**Volume per atom and formation energy calculated for crystals of space group Fm-3m**

Calculations with SCAN in VASP give the volume per atom and formation energy of the 10 crystals of space group Fm-3m listed in the table below.

\begin{tabular}{lrr}
\hline
crystal & volume per atom (Å³) & formation energy (eV/atom) \\
\hline
SrCaTi2O6 & 11.7 & -3.5081 \\
SrEuTi2O6 & 11.9 & -3.5258 \\
NaLaTa2O6 & 12.7 & -3.0125 \\
SrCaHf2O6 & 13.5 & -3.6656 \\
SrCaZr2O6 & 14.1 & -3.5606 \\
Ba2TiPbO6 & 14.3 & -2.7207 \\
Ag3Au & 17.1 & -0.0340 \\
Ca6AuSiN2 & 22.0 & -0.8588 \\
Ca6SiSnN2 & 22.6 & -0.8502 \\
Rb2SnCl6 & 28.7 & -1.7437 \\
\hline
\end{tabular}

The volume per atom spans a range from 11.7 Å³ for SrCaTi2O6 up to 28.7 Å³ for Rb2SnCl6. Crystals with a higher formation energy tend to have a larger volume per atom as well, though the rule is not without exceptions. The tendency does not hold for SrCaTi2O6 and SrCaHf2O6. Here the crystal with the higher formation energy, SrCaTi2O6 (-3.5081 eV/atom against -3.6656 eV/atom), has the smaller volume per atom: 11.7 Å³ against 13.5 Å³. The series SrCaTi2O6 11.7 Å³, SrCaZr2O6 14.1 Å³, SrCaHf2O6 13.5 Å³ differs in one element only, which descends through one group of the periodic table. Along it the volume per atom does not move steadily up or down. If we separate the 6 crystals that contain oxygen from the rest, the mean volume per atom is 13.0 Å³ in the first group and 22.6 Å³ in the second.